## The elastic constant C13, band gap and effective electron mass of crystals of space group I-4

This table gives calculated elastic constant C13, band gap and effective electron mass for 9 crystals of space group I-4. The method is PBEsol, and the program is the unnamed code.

```
crystal	C13 (GPa)	band gap (eV)	electron mass (mₑ)
NaAuRe2O8	36.53	1.2	0.7
BeSeO4	25.42	4.3	0.8
TiZnCuAgS4	70.31	0.6	1.3
GaAuSnS4	32.38	0.8	0.1
Cd4HgS5	54.86	0.7	0.1
ScNbS4	11.28	1.7	1.5
Cd2SiGeP4	62.24	1.2	0.2
Mg4BeSe5	44.95	2.6	0.2
ZnCuAgGeS4	67.08	0.3	0.1
```

As a rule, though not without exceptions, a higher elastic constant C13 goes with a smaller band gap in this table. Mg4BeSe5 and GaAuSnS4 go against the tendency. With 44.95 GPa against 32.38 GPa, the elastic constant C13 of Mg4BeSe5 is higher, while its band gap, 2.6 eV, is larger than that of GaAuSnS4, 0.8 eV. Of all entries, TiZnCuAgS4 shows the highest elastic constant C13 and ScNbS4 the lowest elastic constant C13.